Calculated maximum zone-centre phonon frequency without LO shift, Young's modulus and Debye temperature of crystals that contain scandium

Calculations with SevenNet-0 in SevenNet 0.13.0 gave the maximum zone-centre phonon frequency without LO shift, Young's modulus and Debye temperature of 9 crystals that contain scandium, which are listed here.

| crystal | structure | max. phonon at Γ, no LO shift (cm⁻¹) | Young's modulus (GPa) | elastic Debye temperature (K) |
|---|---|---|---|---|
| Sc2GaInSe6 | R3 | 217.03 | 41.5 | 199.2 |
| ScRuBi2O6 | R3 | 586.35 | 93.8 | 292.2 |
| LiScBi2O7 | C2 | 603.52 | 76.0 | 296.0 |
| Sc2GaInO6 | R3 | 612.63 | 176.5 | 523.5 |
| LuScAlInO6 | R3 | 616.63 | 164.4 | 465.1 |
| YSc2AlO6 | R-3 | 635.56 | 193.7 | 618.1 |
| ScAlIn2O6 | P-6m2 | 686.47 | 167.8 | 495.2 |
| ScTaO4 | Pc | 770.95 | 195.0 | 485.4 |
| LuScTa2O8 | P2 | 784.56 | 160.6 | 398.1 |

The Young's modulus and the maximum zone-centre phonon frequency without LO shift generally rise together across the table. The tendency does not hold for Sc2GaInO6 and LuScTa2O8. The Young's modulus of Sc2GaInO6 is higher, 176.5 GPa against 160.6 GPa, but its maximum zone-centre phonon frequency without LO shift, 612.63 cm⁻¹, is lower than that of LuScTa2O8, 784.56 cm⁻¹. At 784.56 cm⁻¹, the maximum zone-centre phonon frequency without LO shift of LuScTa2O8 is the highest in the set. That of Sc2GaInSe6, 217.03 cm⁻¹, is the lowest.